**Calculated Poisson's ratio, transverse speed of sound, elastic constant C13 and elastic constant C33 of crystals that contain ruthenium**

This table collects calculated Poisson's ratio, transverse speed of sound, elastic constant C13 and elastic constant C33 for 9 crystals that contain ruthenium. All values come from PET-OMat-S calculations carried out in UPET 0.3.1.

\begin{tabular}{lrrrrr}
\hline
crystal & structure & Poisson's ratio & transverse speed of sound (km/s) & C13 (GPa) & C33 (GPa) \\
\hline
Zr2NiRuSi2 & R-3m & 0.3541 & 2.610 & 107.61 & 193.63 \\
Al5Cu5Ru2 & R3 & 0.3528 & 2.540 & 86.91 & 255.71 \\
HfTiRu3 & P4mm & 0.3394 & 2.399 & 141.69 & 264.23 \\
AgRu3 & I4/mmm & 0.3173 & 2.920 & 185.00 & 340.94 \\
TiNb3Al2Ru6 & P-3m1 & 0.2972 & 3.347 & 150.38 & 348.89 \\
NiCuRu2 & R-3m & 0.2953 & 3.133 & 126.50 & 368.19 \\
Al2CuRu3 & P-3m1 & 0.3088 & 3.193 & 109.20 & 392.14 \\
TaAlRu2 & P4/mmm & 0.2828 & 3.117 & 132.34 & 395.18 \\
CoRu4 & P-3m1 & 0.2545 & 3.672 & 143.22 & 515.96 \\
\hline
\end{tabular}

Crystals with a higher Poisson's ratio tend to have a lower elastic constant C33, although the relation is not strict. The tendency does not hold for Al2CuRu3 and TiNb3Al2Ru6. With a Poisson's ratio of 0.3088, Al2CuRu3 exceeds TiNb3Al2Ru6 (0.2972), while its elastic constant C33 of 392.14 GPa is higher than the 348.89 GPa of TiNb3Al2Ru6. At one end of the range stands Zr2NiRuSi2, with a Poisson's ratio of 0.3541. At the other stands CoRu4, with 0.2545.